# Computed band gap and electronic permittivity of crystals of three elements

Using Quantum ESPRESSO with PBE+D2, we computed the band gap and electronic permittivity of 6 crystals of three elements. The results are listed in the table. For the geometry, structures that had previously been relaxed with PBE were used. The mean atomic mass was not calculated in the runs. It was worked out from the chemical formula.

| crystal | structure | band gap (eV) | mean atomic mass (u) | electronic relative permittivity |
|---|---|---|---|---|
| RbZnF3 | cubic perovskite | 3.679 | 41.57 | 2.49 |
| LiIO3 | P6_3 | 3.653 | 36.37 | 3.62 |
| KNbO3 | Amm2 | 2.212 | 36.00 | 5.13 |
| ScGaN2 | R-3m | 1.471 | 35.67 | 9.04 |
| NaNbO3 | R3m | 2.449 | 32.78 | 5.13 |
| KZnF3 | cubic perovskite | 3.697 | 32.29 | 2.36 |

The band gap ranged from 1.471 eV for ScGaN2 to 3.697 eV for KZnF3. I found that a higher electronic permittivity usually went together with a smaller band gap.